### Table of ionisation energy, electron affinity and minimum direct gap, single layers

For 17 single layers, the ionisation energy, electron affinity and minimum direct gap were calculated with PBE in GPAW. The values are given below. The calculations used structures previously relaxed with rev-vdW-DF2.

| crystal | ionisation energy (eV) | electron affinity (eV) | minimum direct gap (eV) |
|---|---|---|---|
| ZrSn2Se6 | 5.7 | 5.50 | 0.69 |
| TlAuI4 | 5.9 | 5.24 | 0.72 |
| ZrSe2 | 5.5 | 5.15 | 0.97 |
| ZnPtO2 | 5.7 | 5.05 | 1.19 |
| Ge2NCl | 5.3 | 4.30 | 1.18 |
| PbSb2Te4 | 5.1 | 4.29 | 1.02 |
| Ge2PBr | 5.5 | 4.27 | 1.21 |
| PtSnP2Se6 | 5.1 | 4.16 | 0.99 |
| BP | 5.0 | 4.08 | 0.94 |
| GeBi2Te4 | 5.0 | 3.89 | 1.23 |
| GaSe | 5.8 | 3.83 | 2.11 |
| TiGeO3 | 5.6 | 3.83 | 2.04 |
| GaTe | 5.3 | 3.81 | 1.85 |
| MoSe2 | 5.3 | 3.81 | 1.49 |
| SnSe | 4.3 | 3.34 | 0.96 |
| GeC | 4.8 | 2.69 | 2.14 |
| BN | 5.8 | 1.16 | 4.59 |

The largest minimum direct gap in the table is found for BN (4.59 eV), the smallest for ZrSn2Se6 (0.69 eV). A larger minimum direct gap tends to go with a smaller electron affinity, though not in every case. An exception is Ge2PBr: its minimum direct gap is larger than that of SnSe (1.21 eV against 0.96 eV), yet its electron affinity is larger (4.27 eV against 3.34 eV). A clear difference in the electron affinity (5.15 eV against 3.34 eV) is found between ZrSe2 and SnSe, despite almost equal minimum direct gaps (0.97 eV against 0.96 eV).